Density of states near the Fermi level and maximum atomic spin moment of crystals of space group P4/mmm

The table lists density of states near the Fermi level and maximum atomic spin moment for 10 crystals of space group P4/mmm, calculated with PBE in CP2K. The crystal structures used here had been relaxed beforehand with PBEsol. The mean atomic mass depends only on the formula of a crystal and is therefore not part of the calculated results.

| crystal | mean atomic mass (u) | DOS within 0.2 eV of the Fermi level (states/eV per atom) | max. spin moment of an atom (μB) |
|---|---|---|---|
| MnPd6Pt | 111.07 | 1.45 | 4.227 |
| La2MnAlO6 | 45.57 | 0.11 | 3.588 |
| Mn2CoNi | 56.88 | 0.71 | 3.457 |
| Fe3Co2Pt | 80.08 | 0.67 | 2.838 |
| Fe6CoPt | 73.64 | 0.54 | 2.823 |
| In2CoNi | 86.82 | 0.46 | 0.771 |
| CoPtW6 | 169.63 | 0.89 | 0.660 |
| La2GaRuO6 | 54.46 | 0.30 | 0.537 |
| AlNi6Pt | 71.78 | 1.37 | 0.384 |
| Al4CoNiRh2 | 53.92 | 0.49 | 0.368 |

Of all the entries, MnPd6Pt reaches the largest maximum atomic spin moment and Al4CoNiRh2 the smallest, with 4.227 μB and 0.368 μB respectively. Knowing the mean atomic mass of a crystal in this set says little about its maximum atomic spin moment. Of the crystals in the table, 3 contain manganese. Their mean maximum atomic spin moment is 3.757 μB, against 1.197 μB for the others.